For 19 crystals that contain germanium, the formation energy and net spin moment per atom were computed with PBE in SIESTA, and the results appear in the table. The average atomic mass came from the formula alone, not from the calculations.

```json
[
  {"crystal": "V2CdGeO6 (R3)", "mean atomic mass (u)": 38.3, "formation energy (eV/atom)": -1.84, "net moment per atom (μB)": 0.20},
  {"crystal": "HfVGe2O8 (C222)", "mean atomic mass (u)": 41.9, "formation energy (eV/atom)": -2.11, "net moment per atom (μB)": 0.08},
  {"crystal": "Cr3GeN (R-3m)", "mean atomic mass (u)": 48.5, "formation energy (eV/atom)": -0.28, "net moment per atom (μB)": 0.00},
  {"crystal": "Ti3Co3Si2Ge (P-6)", "mean atomic mass (u)": 49.9, "formation energy (eV/atom)": -0.72, "net moment per atom (μB)": 0.00},
  {"crystal": "Fe8Si6GeSn (R3)", "mean atomic mass (u)": 50.4, "formation energy (eV/atom)": -0.23, "net moment per atom (μB)": 0.51},
  {"crystal": "Co2Ni2SiGe (P-6m2)", "mean atomic mass (u)": 56.0, "formation energy (eV/atom)": -0.26, "net moment per atom (μB)": 0.12},
  {"crystal": "Mn3Ni3Ge2 (R-3m)", "mean atomic mass (u)": 60.8, "formation energy (eV/atom)": -0.08, "net moment per atom (μB)": 0.82},
  {"crystal": "MnNi2Ge (Heusler)", "mean atomic mass (u)": 61.2, "formation energy (eV/atom)": -0.23, "net moment per atom (μB)": 1.00},
  {"crystal": "MnNi2Ge2 (Cmcm)", "mean atomic mass (u)": 63.5, "formation energy (eV/atom)": -0.11, "net moment per atom (μB)": 0.76},
  {"crystal": "CoGe (CsCl type)", "mean atomic mass (u)": 65.8, "formation energy (eV/atom)": 0.04, "net moment per atom (μB)": 0.42},
  {"crystal": "Co3Pd3Si2Ge (P-6)", "mean atomic mass (u)": 69.4, "formation energy (eV/atom)": -0.39, "net moment per atom (μB)": 0.26},
  {"crystal": "Mn2Fe4HgGe (R-3m)", "mean atomic mass (u)": 75.8, "formation energy (eV/atom)": 0.17, "net moment per atom (μB)": 1.59},
  {"crystal": "ScMn6Ge2Sn4 (P6/mmm)", "mean atomic mass (u)": 76.5, "formation energy (eV/atom)": -0.18, "net moment per atom (μB)": 0.95},
  {"crystal": "Mn2Co4HgGe (R-3m)", "mean atomic mass (u)": 77.4, "formation energy (eV/atom)": -0.05, "net moment per atom (μB)": 1.12},
  {"crystal": "Co2Pd4SiGe2 (Pm)", "mean atomic mass (u)": 79.7, "formation energy (eV/atom)": -0.34, "net moment per atom (μB)": 0.19},
  {"crystal": "YMn6Ge2Sn4 (P6/mmm)", "mean atomic mass (u)": 79.9, "formation energy (eV/atom)": -0.20, "net moment per atom (μB)": 0.97},
  {"crystal": "YMn6GeSn5 (P-6m2)", "mean atomic mass (u)": 83.4, "formation energy (eV/atom)": -0.12, "net moment per atom (μB)": 1.02},
  {"crystal": "LuMn6Ge2Sn4 (P6/mmm)", "mean atomic mass (u)": 86.5, "formation energy (eV/atom)": -0.18, "net moment per atom (μB)": 0.96},
  {"crystal": "Mn2HgIr4Ge (R-3m)", "mean atomic mass (u)": 144.0, "formation energy (eV/atom)": -0.14, "net moment per atom (μB)": 1.02}
]
```

Averaged over the 10 crystals that contain manganese, the net spin moment per atom came to 1.02 μB. For the others it was 0.20 μB. Crystals with a larger net spin moment per atom mostly had a higher formation energy as well. A counterexample came from MnNi2Ge and CoGe: with 1.00 μB the net spin moment per atom of MnNi2Ge was larger than the 0.42 μB of CoGe, but its formation energy of -0.23 eV/atom was lower than 0.04 eV/atom.